## Crystals of space group P4/mmm: effective hole mass and density

The table below gives the effective hole mass and density of 17 crystals of space group P4/mmm. I calculated all values with PBE in GPAW.

| crystal | hole mass (mₑ) | density (g/cm³) |
|---|---|---|
| RbMg2AgF6 | 3.09 | 4.42 |
| Ca2TaAlO6 | 1.23 | 5.35 |
| SrSc2HfO6 | 1.03 | 5.87 |
| BaSc2HfO6 | 1.03 | 6.35 |
| CaSc2HfO6 | 1.01 | 5.34 |
| SrMgCl4 | 1.01 | 2.78 |
| Hf3SnO8 | 0.87 | 9.76 |
| Tl5ICl4 | 0.77 | 6.04 |
| Sr2InAgO4 | 0.63 | 5.29 |
| InHF2 | 0.60 | 3.81 |
| Tl2ICl | 0.36 | 5.82 |
| NbAlSn2O6 | 0.36 | 6.13 |
| CsRbAu2 | 0.21 | 6.45 |
| Cs2SnPbCl6 | 0.16 | 3.64 |
| Cs2GePbI6 | 0.11 | 4.49 |
| SnPb3Te4 | 0.09 | 7.50 |
| RbNaSn2I6 | 0.05 | 3.75 |

RbMg2AgF6 has the largest effective hole mass in the table, at 3.09 mₑ, while RbNaSn2I6 has the smallest, at 0.05 mₑ. The effective hole mass does not follow the density in any evident way here. RbMg2AgF6 and Cs2GePbI6 are almost alike in density, at 4.42 g/cm³ and 4.49 g/cm³, while their effective hole mass differs clearly, being 3.09 mₑ for RbMg2AgF6 and 0.11 mₑ for Cs2GePbI6.